For 13 crystals of space group I4/mcm we calculated the Poisson's ratio and maximum zone-centre phonon frequency without LO shift with PET-OMAD-S, running UPET, and the results are summarised below.

\begin{tabular}{lrr}
\hline
crystal & Poisson's ratio & max. phonon at Γ, no LO shift (cm⁻¹) \\
\hline
Ti2Ir & 0.4446 & 254.43 \\
Ta2Rh & 0.3847 & 308.40 \\
Al2Cu & 0.3439 & 318.15 \\
K4PbTe3 & 0.3161 & 168.38 \\
Ba5Ge3H & 0.3121 & 704.97 \\
InTlS2 & 0.3055 & 328.57 \\
Ta2Si & 0.2953 & 409.35 \\
KBrF4 & 0.2930 & 507.97 \\
KHF2 & 0.2873 & 1629.60 \\
NbV4Si3 & 0.2654 & 510.82 \\
AlInTe2 & 0.2432 & 324.99 \\
Cr2B & 0.2358 & 628.45 \\
SrB2C2 & 0.2146 & 1271.80 \\
\hline
\end{tabular}

- At the top end, KHF2 reaches a maximum zone-centre phonon frequency without LO shift of 1629.60 cm⁻¹, and at the bottom end K4PbTe3 has 168.38 cm⁻¹.
- Crystals with a higher Poisson's ratio tend to have a lower maximum zone-centre phonon frequency without LO shift.
- One exception is Ba5Ge3H, whose Poisson's ratio of 0.3121 is higher than the 0.2432 of AlInTe2, whilst its maximum zone-centre phonon frequency without LO shift, 704.97 cm⁻¹, is higher than 324.99 cm⁻¹.
- Although their Poisson's ratios are close, at 0.2930 for KBrF4 and 0.2873 for KHF2, the maximum zone-centre phonon frequencies without LO shift differ clearly: 507.97 cm⁻¹ against 1629.60 cm⁻¹.